Each row gives one of 7 crystals of space group P1. The columns hold the density and band gap, as calculated with PBE in GPAW.

```
crystal      density (g/cm³)  band gap (eV)
Na3AgGe2S6              2.83            1.5
Si3GeC2S2O2             2.75            2.3
TaVTe5Se3               6.83            0.0
TaVTeSe7                6.49            0.0
Mg4SiGe3N8              4.00            3.0
Si16Ge3C                2.87            0.3
Si10GeSn8C              4.43            0.0
```

Of all entries, TaVTe5Se3 shows the highest density (6.83 g/cm³). The lowest density belongs to Si3GeC2S2O2 (2.75 g/cm³). A larger band gap usually goes with a lower density here. This is a tendency, not a strict rule.

Mg4SiGe3N8 and Na3AgGe2S6 do not fit the tendency. The band gap is 3.0 eV for Mg4SiGe3N8 and 1.5 eV for Na3AgGe2S6. The density is 4.00 g/cm³ for Mg4SiGe3N8 and 2.83 g/cm³ for Na3AgGe2S6, so the density of Mg4SiGe3N8 is higher. The 4 crystals that contain silicon have a mean density of 3.51 g/cm³. The others have a mean of 5.38 g/cm³.

Densities from PBE are usually slightly low. This follows from volumes that are slightly larger than measured. Calculations of this kind do not show whether all of these crystals can be made. Some exist only on paper.